The following table gives band gap and ionisation energy for 8 films that contain aluminium. The values were obtained from optB88-vdW calculations performed with VASP 6.6.1. The crystal structures had been relaxed beforehand with PBEsol.

| crystal | crystal structure | film | band gap (eV) | ionisation energy (eV) |
|---|---|---|---|---|
| AlGa2As3(010) | Imm2 | 6.0 Å | 0.270 | 5.40 |
| GaAlN2(110) | P4/mmm | 16.6 Å | 0.791 | 4.59 |
| GaAlAs2(11-20) | R3m | 16.0 Å | 0.961 | 5.32 |
| Al2In3SbAs4(010) | Cm | 8.5 Å | 1.063 | 5.22 |
| AlBN2(010) | Cm | 4.1 Å | 1.295 | 5.13 |
| Al2CO(11-20) | P-6m2 | 5.2 Å | 1.675 | 5.05 |
| Al3B5Sb2N10(11-20) | – | 7 Å, Sb at the surface | 2.090 | 5.13 |
| Al3B5As2N10(11-20) | – | 7 Å, As at the surface | 2.161 | 5.82 |

No clear relation between band gap and ionisation energy is evident in this table. A mean band gap of 0.674 eV is found for the 3 entries that contain gallium, as against 1.657 eV for the others. In terms of band gap, Al3B5As2N10(11-20) (2.161 eV) and AlGa2As3(010) (0.270 eV) mark the two ends of the range.